For 11 crystals that contain potassium, the maximum atomic spin moment, density and volume per atom were calculated with PBEsol, using VASP 6.6.1. The values are collected below. The mean atomic mass is not a calculated result. It follows directly from the formula.

| crystal | max. spin moment of an atom (μB) | density (g/cm³) | volume per atom (Å³) | mean atomic mass (u) |
|---|---|---|---|---|
| KLiMnS2 (I-4m2) | 4.165 | 2.64 | 20.8 | 33.02 |
| Rb2KFeF6 (Fm-3m) | 4.149 | 3.63 | 17.4 | 37.99 |
| K2CrF4 (I4/mmm) | 3.563 | 3.02 | 16.2 | 29.45 |
| K2AgMoBr6 (Fm-3m) | 2.398 | 4.20 | 30.1 | 76.14 |
| K2IrF6 (P-3m1) | 0.690 | 4.82 | 14.7 | 42.71 |
| RbKMn2O3 (R-3m) | 3.609 | 2.87 | 23.4 | 40.35 |
| K2CrAgBr6 (Fm-3m) | 2.921 | 4.17 | 28.6 | 71.75 |
| KLiMn2O4 (Pmm2) | 3.598 | 3.77 | 12.1 | 27.49 |
| KCoO2 (P4/nmm) | 2.526 | 3.89 | 13.9 | 32.51 |
| K2CoI4 (P2_1/m) | 2.223 | 3.92 | 39.0 | 92.10 |
| KFe2As2 (I4/mmm) | 0.812 | 5.30 | 18.9 | 60.13 |

Crystals with a higher density mostly have a smaller maximum atomic spin moment, though not in every case. This does not hold for Rb2KFeF6 against K2CrF4. With 3.63 g/cm³ its density is higher than the 3.02 g/cm³ of K2CrF4, but its maximum atomic spin moment is larger: 4.149 μB compared with 3.563 μB. Of the crystals in the table, KLiMnS2 has the largest maximum atomic spin moment, 4.165 μB, and K2IrF6 the smallest, 0.690 μB. Calculations of this kind do not show whether all of these crystals can be made. Some of them exist only on paper.